Calculations with PBEsol in VASP 6.6.1 provide the maximum atomic spin moment, density of states near the Fermi level and distance to the site's neighbours of the 6 molybdenum-doped crystals shown in the table below.

```
crystal  crystal structure                      defect  max. spin moment of an atom (μB)  DOS within 0.4 eV of the Fermi level (states/eV per atom)  mean distance to neighbours (Å)
TiCo3           Cu3Au type  Mo-doped, cell of 32 atoms                             0.000                                                      1.257                           2.4838
TiCo2          cubic Laves  Mo-doped, cell of 24 atoms                             0.135                                                      1.447                           2.7320
ZrFe2          cubic Laves  Mo-doped, cell of 24 atoms                             1.741                                                      1.007                           2.4942
Al2Fe6C             P4/mmm  Mo-doped, cell of 36 atoms                             2.116                                                      0.885                           2.0133
Ti3CrN4              Pm-3m  Mo-doped, cell of 32 atoms                             2.280                                                      0.439                           2.1598
MnB2                P6/mmm  Mo-doped, cell of 24 atoms                             2.313                                                      0.335                           2.3070
```

As a rule, though with some exceptions, the crystals with a higher density of states near the Fermi level are those with a smaller maximum atomic spin moment. Mo-doped TiCo2 departs from this tendency. Its density of states near the Fermi level is higher than that of Mo-doped TiCo3 (1.447 states/eV per atom against 1.257 states/eV per atom), yet its maximum atomic spin moment is larger (0.135 μB against 0.000 μB).